### Densities of states near the Fermi level for crystals of two elements

The data cover 10 crystals of two elements. Their densities of states near the Fermi level were computed in FLEUR at the LDA level. Atomic positions and cells were relaxed beforehand with r2SCAN. No calculation was needed for the mean atomic mass. The formula determines it.

| crystal | mean atomic mass (u) | DOS within 0.2 eV of the Fermi level (states/eV per atom) |
|---|---|---|
| Co2Ge (P6_3/mmc) | 63 | 1.086 |
| Au5Sn (R32) | 184 | 0.286 |
| AuSn (P4/mmm) | 158 | 0.449 |
| GeSn (wurtzite) | 96 | 0.051 |
| NbNi3 (Pmmn) | 67 | 0.648 |
| WSi2 (I4/mmm) | 80 | 0.085 |
| ReO3 (ReO3 type) | 59 | 0.221 |
| Ag3Au2 (R-3m) | 144 | 0.272 |
| AlPd7 (Fm-3m) | 96 | 1.362 |
| Ti2C (CdI2 type) | 36 | 0.795 |

Among these crystals, the density of states near the Fermi level is highest for AlPd7 (1.362 states/eV per atom). It is lowest for GeSn (0.051 states/eV per atom). These data show no clear dependence of the mean atomic mass on the density of states near the Fermi level. A mean density of states near the Fermi level of 0.262 states/eV per atom holds for the 3 crystals that contain tin. The remaining crystals give a mean of 0.638 states/eV per atom.